We calculated transverse speed of sound and formation energy for 14 crystals that contain indium with PBEsol, using VASP, and put the results in the table below. Just to be clear, the mean atomic mass comes from the formula, not from the calculations.

```
crystal	structure	mean atomic mass (u)	transverse speed of sound (km/s)	formation energy (eV/atom)
InAgS2	I-42d	71.7	1.80	-0.431
In3AuP2Te2	P-4m2	107.3	1.81	-0.163
Y2GaInN4	P2/m	52.3	3.09	-0.887
Sc5InN6	C2/m	35.3	5.34	-1.696
AlGaIn2Sb4	Pmm2	101.7	2.10	-0.080
Zn2InCuS4	I-42m	54.7	2.59	-0.659
Ga2InSb3	P6_3mc	103.3	2.06	-0.068
In2Au	CdI2 type	142.2	1.15	-0.122
Al3In3SbAs4P	Cm	73.2	2.57	-0.266
MgTiAlInN4	P3m1	33.8	3.64	-0.826
TiIn3N4	Pm-3m	56.0	3.44	-0.146
YSc2InN4	Cm	43.7	4.46	-1.430
Al2Ga3InN6	R3	38.5	4.25	-0.802
AlGaIn2SbAs3	Pmm2	84.1	2.40	-0.209
```

Mean atomic mass and transverse speed of sound mostly pull in opposite directions in this table. AlGaIn2Sb4 and InAgS2 don't follow the trend. The mean atomic mass of AlGaIn2Sb4 is 101.7 u, that of InAgS2 71.7 u, yet AlGaIn2Sb4 has the higher transverse speed of sound: 2.10 km/s against 1.80 km/s.

If you split off the 6 crystals that contain nitrogen, their average transverse speed of sound is 4.04 km/s, compared with 2.06 km/s for the others. The range of transverse speed of sound runs from 1.15 km/s for In2Au up to 5.34 km/s for Sc5InN6.